### Change in volume per atom and distance to the site's neighbours of point defects in crystals that contain magnesium

Listed are 12 point defects in crystals that contain magnesium with their change in volume per atom and distance to the site's neighbours, as calculated with r2SCAN in VASP 6.6.1.

```
crystal,crystal structure,defect,change in volume (%),mean distance to neighbours (Å)
K2Mg2SbAs,C2/c,"Te-doped, cell of 24 atoms",2.90,2.9820
Mg2Pb4SeS5,P3m1,"Sb-doped, cell of 36 atoms",-0.89,2.8751
MgCd4Te4Se,Cm,25% Sb,-0.48,2.8295
SrMg2Sb2,P-3m1,"Al-doped, cell of 30 atoms",-0.51,2.7935
Mg2Si,antifluorite,"Ge-doped, cell of 24 atoms",0.14,2.7459
Mg3SbAs,Pmm2,25% Ge,-2.74,2.7010
MgTe,wurtzite,"Cl-doped, cell of 36 atoms",-0.72,2.6972
MgCdHgTe3,P3m1,16.7% Cu,-2.01,2.5957
MgZrInC,P-6m2,"O-doped, cell of 32 atoms",-1.02,2.3418
Mg4Zn3O7,R3m,8.33% Ag,1.93,2.2603
MgCu2O3,Pmmn,16.7% F,4.16,2.2508
NaMgBO3,C2/c,25% Ge,8.65,1.7504
```

The distance to the site's neighbours of these crystals shows no clear dependence on their change in volume per atom. Mg3SbAs with 25% Ge has the smallest change in volume per atom (-2.74 %), and NaMgBO3 with 25% Ge the largest (8.65 %).